### Arsenic-doped crystals compared by change in volume per atom and density of states near the Fermi level

Below are the change in volume per atom and density of states near the Fermi level of 10 arsenic-doped crystals. All values come from HISS calculations run in the unnamed plane-wave code.

```
crystal,crystal structure,defect,change in volume (%),DOS within 0.4 eV of the Fermi level (states/eV per atom)
Ti,hcp,"As-doped, cell of 36 atoms",-0.9,0.62
Nb5Si3,P6_3/mcm,"As-doped, cell of 32 atoms",0.2,0.38
Zr5Si3,P6_3/mcm,"As-doped, cell of 32 atoms",0.0,0.37
YSi2,I4_1/amd,"As-doped, cell of 30 atoms",1.3,0.34
AlRu,CsCl type,"As-doped, cell of 32 atoms",0.9,0.31
HfNi2Si2,I4/mmm,"As-doped, cell of 45 atoms",0.4,0.29
Al5Mo,R-3c,"As-doped, cell of 48 atoms",0.3,0.22
CdO,rock salt,"As-doped, cell of 32 atoms",4.6,0.22
BaMgAgGe2,I-4m2,"As-doped, cell of 25 atoms",-0.1,0.20
NbAl3,I4/mmm,"As-doped, cell of 36 atoms",0.0,0.16
```

- The density of states near the Fermi level is highest for As-doped Ti (0.62 states/eV per atom) and lowest for As-doped NbAl3 (0.16 states/eV per atom).
- We see no clear link between the change in volume per atom and the density of states near the Fermi level for these crystals.
- Among the 3 crystals that contain aluminium, the mean density of states near the Fermi level comes to 0.23 states/eV per atom. The other crystals reach a mean of 0.35 states/eV per atom.